**Data on crystals that contain tantalum: densities of states near the Fermi level**

Calculations with r2SCAN in the unnamed code provided the densities of states near the Fermi level for the 14 crystals that contain tantalum in the following table. Before these calculations, all structures had been relaxed with PBE. The column of mean atomic mass derives from the chemical formula rather than from the calculations.

| crystal | DOS within 0.2 eV of the Fermi level (states/eV per atom) | mean atomic mass (u) |
|---|---|---|
| ScTa2V (Pmm2) | 0.98 | 114.4 |
| Ta3W2C5 (Immm) | 0.38 | 97.1 |
| Ta3Mo3N4 (P4mm) | 0.31 | 88.7 |
| TaSi2 (Fddd) | 0.25 | 79.0 |
| TaWO4 (Cmmm) | 0.47 | 71.5 |
| TiTa2Nb2N5 (R3m) | 0.44 | 66.6 |
| TaNb3N4 (Pm) | 0.27 | 64.5 |
| KLaTa2O6 (P4/mmm) | 0.28 | 63.6 |
| TaNb4C5 (R-3m) | 0.37 | 61.3 |
| Ta2NbO6 (P-3m1) | 0.54 | 61.2 |
| ScTaP2Cl2 (R-3m) | 0.48 | 59.8 |
| TiTaNbSi6 (P2) | 0.23 | 54.5 |
| TiTaO4 (I-4m2) | 0.41 | 48.8 |
| Ca2TaRuO6 (I4/m) | 0.27 | 45.8 |

Between density of states near the Fermi level and mean atomic mass, the table shows no evident trend. The density of states near the Fermi level ranges from 0.23 states/eV per atom for TiTaNbSi6 to 0.98 states/eV per atom for ScTa2V.